### Selected crystals of space group Amm2 that contain selenium: calculated density, formation energy and lattice parameter c

Values of density, formation energy and lattice parameter c are given for 10 crystals of space group Amm2 that contain selenium. They were obtained from r2SCAN calculations run in GPAW 26.7.0.

```
crystal,density (g/cm³),formation energy (eV/atom),c (Å)
ZnCd3Te2Se2,5.6,-0.64,12.4208
ZnHg3TeSe2S,7.2,-0.34,12.2961
ZnCd3TeSe3,5.6,-0.71,12.2457
ZnCd3TeSe2S,5.4,-0.67,12.1186
ZnCd3Se4,5.5,-0.76,12.0460
Mg3ZnTeSe2S,3.6,-1.17,11.8477
CdCu2SnTeSe3,5.8,-0.39,11.6993
Cu4Hg2GeSnSe8,6.4,-0.32,11.2772
ZnCdCu4Ge2Se8,5.6,-0.42,11.1668
Mn2SeSO8,3.8,-1.41,8.1897
```

The data show no systematic dependence of density on lattice parameter c. Of the crystals listed, ZnCd3Te2Se2 has the largest lattice parameter c (12.4208 Å) and Mn2SeSO8 the smallest (8.1897 Å).

Whether each of these crystals can actually be made is not determined by such calculations, and some are known only on paper.